## Calculated lattice parameter b, volume per atom and density of crystals of space group Immm that contain carbon

The lattice parameter b, volume per atom and density of the 7 crystals of space group Immm that contain carbon in the following table are calculated values, obtained with PBEsol as implemented in GPAW 26.7.0.

| crystal | b (Å) | volume per atom (Å³) | density (g/cm³) |
|---|---|---|---|
| HfTa2C3 | 4.49 | 11.348 | 14.1 |
| HfV2C3 | 4.35 | 9.999 | 8.8 |
| Hf4WC5 | 4.55 | 11.782 | 13.5 |
| TiTa2C3 | 4.40 | 10.652 | 11.6 |
| ZrTa2C3 | 4.51 | 11.459 | 11.8 |
| KC | 5.97 | 25.179 | 1.7 |
| Zr2TaC3 | 4.58 | 12.025 | 9.2 |

At one end of the range stands KC, whose lattice parameter b of 5.97 Å is the largest in the table, and at the other end HfV2C3, with 4.35 Å. Ordered by lattice parameter b, the crystals appear in precisely the order they take when ordered by volume per atom. The lattice parameter b varies without a consistent direction in the series TiTa2C3 4.40 Å, ZrTa2C3 4.51 Å, HfTa2C3 4.49 Å.